# Crystals that contain indium: density of states near the Fermi level and formation energy

Below are 18 crystals that contain indium. For each, density of states near the Fermi level and formation energy were calculated with optB88-vdW, using SIESTA 5.4.2.

```json
[
  {"crystal": "Ga3InSbP3", "structure": "Pmm2", "DOS within 0.2 eV of the Fermi level (states/eV per atom)": 0.0, "formation energy (eV/atom)": -0.26},
  {"crystal": "In5Sb4As", "structure": "R3m", "DOS within 0.2 eV of the Fermi level (states/eV per atom)": 0.1, "formation energy (eV/atom)": -0.11},
  {"crystal": "Cs2InAuBr6", "structure": "P4/mmm", "DOS within 0.2 eV of the Fermi level (states/eV per atom)": 0.1, "formation energy (eV/atom)": -1.57},
  {"crystal": "Cs2InAgBr6", "structure": "P4/mmm", "DOS within 0.2 eV of the Fermi level (states/eV per atom)": 0.1, "formation energy (eV/atom)": -1.64},
  {"crystal": "In2NiSnO6", "structure": "P-6m2", "DOS within 0.2 eV of the Fermi level (states/eV per atom)": 0.1, "formation energy (eV/atom)": -1.45},
  {"crystal": "Cs2InCuBr6", "structure": "P4/mmm", "DOS within 0.2 eV of the Fermi level (states/eV per atom)": 0.2, "formation energy (eV/atom)": -1.62},
  {"crystal": "InN", "structure": "rock salt", "DOS within 0.2 eV of the Fermi level (states/eV per atom)": 0.2, "formation energy (eV/atom)": 0.02},
  {"crystal": "In2CO", "structure": "P3m1", "DOS within 0.2 eV of the Fermi level (states/eV per atom)": 0.2, "formation energy (eV/atom)": -0.17},
  {"crystal": "GaInTeSe2", "structure": "Cm", "DOS within 0.2 eV of the Fermi level (states/eV per atom)": 0.2, "formation energy (eV/atom)": -0.39},
  {"crystal": "InAg3", "structure": "I4/mmm", "DOS within 0.2 eV of the Fermi level (states/eV per atom)": 0.3, "formation energy (eV/atom)": -0.02},
  {"crystal": "In4Au3Sn", "structure": "P4mm", "DOS within 0.2 eV of the Fermi level (states/eV per atom)": 0.3, "formation energy (eV/atom)": -0.06},
  {"crystal": "InAg", "structure": "P4/mmm", "DOS within 0.2 eV of the Fermi level (states/eV per atom)": 0.4, "formation energy (eV/atom)": 0.04},
  {"crystal": "InAg", "structure": "CsCl type", "DOS within 0.2 eV of the Fermi level (states/eV per atom)": 0.4, "formation energy (eV/atom)": 0.06},
  {"crystal": "In3Ag2Sn", "structure": "C2/m", "DOS within 0.2 eV of the Fermi level (states/eV per atom)": 0.4, "formation energy (eV/atom)": 0.08},
  {"crystal": "In3Ge2", "structure": "R-3m", "DOS within 0.2 eV of the Fermi level (states/eV per atom)": 0.5, "formation energy (eV/atom)": 0.17},
  {"crystal": "La2In3Pt3", "structure": "Amm2", "DOS within 0.2 eV of the Fermi level (states/eV per atom)": 0.5, "formation energy (eV/atom)": -0.70},
  {"crystal": "In3Ni3Sn2", "structure": "Pmm2", "DOS within 0.2 eV of the Fermi level (states/eV per atom)": 0.5, "formation energy (eV/atom)": 0.19},
  {"crystal": "InNi2", "structure": "P6_3/mmc", "DOS within 0.2 eV of the Fermi level (states/eV per atom)": 0.7, "formation energy (eV/atom)": 0.03}
]
```

- A higher density of states near the Fermi level mostly goes with a higher formation energy.
- La2In3Pt3 and InN break the trend. The density of states near the Fermi level is higher for La2In3Pt3 (0.5 states/eV per atom) than for InN (0.2 states/eV per atom). The formation energy is lower for La2In3Pt3 (−0.70 eV/atom) than for InN (0.02 eV/atom).
- In3Ni3Sn2 has the highest formation energy in the table, 0.19 eV/atom. The lowest formation energy belongs to Cs2InAgBr6, with −1.64 eV/atom.
- 3 crystals contain bromine. Their mean formation energy is −1.61 eV/atom. For the others it is −0.17 eV/atom.
- Going down the group, the formation energy changes direction: Cs2InCuBr6 −1.62 eV/atom, Cs2InAgBr6 −1.64 eV/atom, Cs2InAuBr6 −1.57 eV/atom.